For 13 crystals of two elements, the longitudinal speed of sound, band gap and elastic constant C33 were calculated with PBE+D3(BJ), using VASP, and the results are collected in the table. Band gaps calculated with PBE+D3(BJ) are usually smaller than measured ones.

| crystal | structure | longitudinal speed of sound (km/s) | band gap (eV) | C33 (GPa) |
|---|---|---|---|---|
| PdPb2 | I4/mmm | 2.6 | 0.0 | 72.0 |
| ZnO | wurtzite | 5.8 | 0.8 | 202.0 |
| GeS2 | I-42d | 3.8 | 2.3 | 50.3 |
| AsI3 | P-31m | 2.1 | 1.9 | 19.4 |
| SiO2 | P3_221 | 5.9 | 5.8 | 104.6 |
| ZnSe | wurtzite | 4.3 | 1.3 | 122.6 |
| TiTe2 | CdI2 type | 3.4 | 0.0 | 63.2 |
| PdTe2 | CdI2 type | 3.7 | 0.0 | 89.9 |
| GeO2 | P4_2/mnm | 8.0 | 1.4 | 508.7 |
| GaN | wurtzite | 7.3 | 1.9 | 369.5 |
| InP | wurtzite | 4.7 | 0.7 | 128.4 |
| CdSe | P3_221 | 2.6 | 0.5 | 69.5 |
| PtPb2 | I4/mmm | 2.3 | 0.0 | 67.7 |

- The elastic constant C33 spans from 19.4 GPa for AsI3 to 508.7 GPa for GeO2.
- Crystals with a higher longitudinal speed of sound tend to have a higher elastic constant C33 as well.
- The tendency does not hold for GeS2 compared with PdPb2. With 3.8 km/s its longitudinal speed of sound is higher than the 2.6 km/s of PdPb2, while its elastic constant C33 of 50.3 GPa is lower than 72.0 GPa.